Calculated maximum atomic spin moment and shear modulus of crystals of two elements

The maximum atomic spin moment and shear modulus of 10 crystals of two elements were calculated with PBE in VASP 6.6.1 and are listed below.

| crystal | structure | max. spin moment of an atom (μB) | shear modulus (GPa) |
|---|---|---|---|
| NiIr3 | Cu3Au type | 0.7 | 153 |
| NiPt2 | fluorite | 0.9 | 16 |
| CoCu3 | Cu3Au type | 1.4 | 50 |
| Co3Au | Cu3Au type | 1.8 | 91 |
| PrMg3 | Fm-3m | 2.1 | 27 |
| GaFe3 | Cu3Au type | 2.4 | 59 |
| FeCu3 | P4/mmm | 2.6 | 54 |
| FeSe | wurtzite | 3.2 | 11 |
| NdSe | rock salt | 3.2 | 27 |
| MnPt3 | Cu3Au type | 3.8 | 92 |

- The maximum atomic spin moment does not follow the shear modulus in any clear way.
- The shear modulus is highest for NiIr3 (153 GPa) and lowest for FeSe (11 GPa).
- The shear modulus of Co3Au, 91 GPa, is close to that of MnPt3, 92 GPa. Their maximum atomic spin moments, 1.8 μB and 3.8 μB, are not.